We run PW91 calculations in SIESTA 5.4.2 on 10 crystals that contain fluorine and collect their minimum direct gap, density and volume per atom in the table below.

```
crystal,structure,minimum direct gap (eV),density (g/cm³),volume per atom (Å³)
CaF2,rutile,6.8,2.68,16.2
NaF,CsCl type,6.1,3.01,11.6
CsNbF6,R-3,5.4,3.66,19.3
Rb2SnF6,P-3m1,4.8,4.14,18.0
Li2SnF6,P-31m,4.4,3.95,11.5
CsBrF6,R-3,3.8,3.60,18.8
Rb2HgF4,I4/mmm,3.5,4.97,21.4
Ta3O7F,Cmmm,2.8,8.25,12.3
Ba2GePbF12,C2/m,2.6,5.21,15.6
Nb3O7F,Cmmm,2.2,5.00,12.4
```

- When the density goes up, the minimum direct gap mostly goes down.
- Not every pair follows it. Rb2SnF6 has a density of 4.14 g/cm³ and CsBrF6 one of 3.60 g/cm³, but the minimum direct gap of Rb2SnF6 is 4.8 eV, which is larger than the 3.8 eV of CsBrF6.
- If we scan the minimum direct gap column, CaF2 comes out on top and Nb3O7F ends up at the bottom.